### Computed volume per atom and band gap on the k-point mesh of selected crystals that contain oxygen

The table lists the volume per atom and band gap on the k-point mesh of 8 crystals that contain oxygen, calculated with PBE+U in VASP 6.6.1. A gap below 0.1 eV counts as zero.

| crystal | structure | volume per atom (Å³) | gap on the k-point mesh (eV) |
|---|---|---|---|
| SmV4Ni3O12 | C2/m | 10.4 | 0.0 |
| Sr2VMnO6 | C2/m | 12.1 | 0.1 |
| Ba2LiMn3O6 | Fmmm | 14.7 | 0.2 |
| Sr3V2WO9 | P6_3/mmc | 13.2 | 0.4 |
| BaMn2Ge2O8 | P-1 | 15.9 | 1.4 |
| Ba3MnO4F | C2/c | 17.9 | 1.5 |
| CdFeTe3O8 | C2 | 17.1 | 2.7 |
| Ba2NiSe3O9 | P-1 | 17.1 | 3.5 |

The data show a tendency for the band gap on the k-point mesh to be larger in crystals whose volume per atom is larger. The tendency does not hold for Ba3MnO4F relative to Ba2NiSe3O9: with 17.9 Å³ against 17.1 Å³, Ba3MnO4F has the larger volume per atom, but its band gap on the k-point mesh of 1.5 eV is smaller than that of Ba2NiSe3O9, 3.5 eV.